Here we look at 12 films with (11-20) faces that contain oxygen. For each one, the band gap, surface energy and ionisation energy were computed with PBE, using the unnamed plane-wave code, and the results are collected in the table.

\begin{tabular}{lrrrrr}
\hline
crystal & crystal structure & film & band gap (eV) & surface energy (J/m²) & ionisation energy (eV) \\
\hline
Ga2O3(11-20) & R-3 & 7.6 Å & 2.1 & 0.95 & 7.721 \\
MgSnO3(11-20) & R-3 & 8.0 Å & 1.3 & 1.40 & 6.744 \\
Li2NbBiO6(11-20) & R-3 & 5.3 Å & 1.1 & 0.74 & 6.734 \\
AlInO3(11-20) & R3c & 7.8 Å & 1.7 & 1.17 & 6.532 \\
ZnHgO2(11-20) & P3m1 & 3.4 Å & 1.9 & 0.21 & 6.047 \\
Zn3GeO4(11-20) & R3m & 5.1 Å & 1.4 & 0.43 & 5.753 \\
MgO(11-20) & wurtzite & 6.6 Å & 3.1 & 1.32 & 5.674 \\
AlGaCu2O4(11-20) & P-3m1 & 7.4 Å & 0.9 & 1.04 & 4.730 \\
Mg3ZnO4(11-20) & R-3m & 4.5 Å & 0.6 & 2.04 & 4.318 \\
LaAgO2(11-20) & P6\_3/mmc & 7.7 Å & 2.5 & 0.63 & 4.305 \\
SrCeO3(11-20) & P3m1 & 9.6 Å & 1.8 & 0.77 & 4.224 \\
Cs2O(11-20) & R-3m & 10.7 Å & 0.5 & 0.15 & 2.109 \\
\hline
\end{tabular}

Knowing the band gap of a crystal in this table tells you little about its ionisation energy.